The table lists substitution energy and change in volume per atom for 13 sodium-doped crystals, calculated with r2SCAN in VASP.

\begin{tabular}{lrrrr}
\hline
crystal & crystal structure & defect & substitution energy (eV) & change in volume (\%) \\
\hline
Au & fcc & Na-doped, cell of 27 atoms & -0.926 & 0.030 \\
InCuSe2 & I-42d & Na-doped, cell of 32 atoms & 0.273 & 0.172 \\
K4HgP2 & R-3m & Na-doped, cell of 28 atoms & 0.274 & -1.687 \\
LiZrAlPd & F-43m & Na-doped, cell of 32 atoms & 1.522 & 1.150 \\
ZnO & wurtzite & Na-doped, cell of 36 atoms & 1.624 & 0.928 \\
InAs & zinc blende & Na-doped, cell of 32 atoms & 1.933 & 0.792 \\
TiN & rock salt & Na-doped, cell of 54 atoms & 2.794 & 0.370 \\
CaLa2S4 & I-42d & Na-doped, cell of 28 atoms & 3.430 & -0.089 \\
CaRuO3 & P6\_322 & Na-doped, cell of 30 atoms & 3.461 & 0.022 \\
CaMgF4 & P4/mmm & Na-doped, cell of 24 atoms & 7.144 & -1.061 \\
HfC & rock salt & Na-doped, cell of 32 atoms & 7.328 & 0.729 \\
HfTi2C3 & P-3m1 & Na-doped, cell of 24 atoms & 7.339 & 0.409 \\
SrF2 & fluorite & Na-doped, cell of 24 atoms & 7.735 & -0.893 \\
\hline
\end{tabular}

There is no evident relation between the substitution energy and the change in volume per atom among the crystals listed. Of the crystals listed, Na-doped LiZrAlPd has the largest change in volume per atom (1.150 %) and Na-doped K4HgP2 the smallest change in volume per atom (−1.687 %).

The defects carry no charge, and atoms added or removed are taken from or given to the pure elements.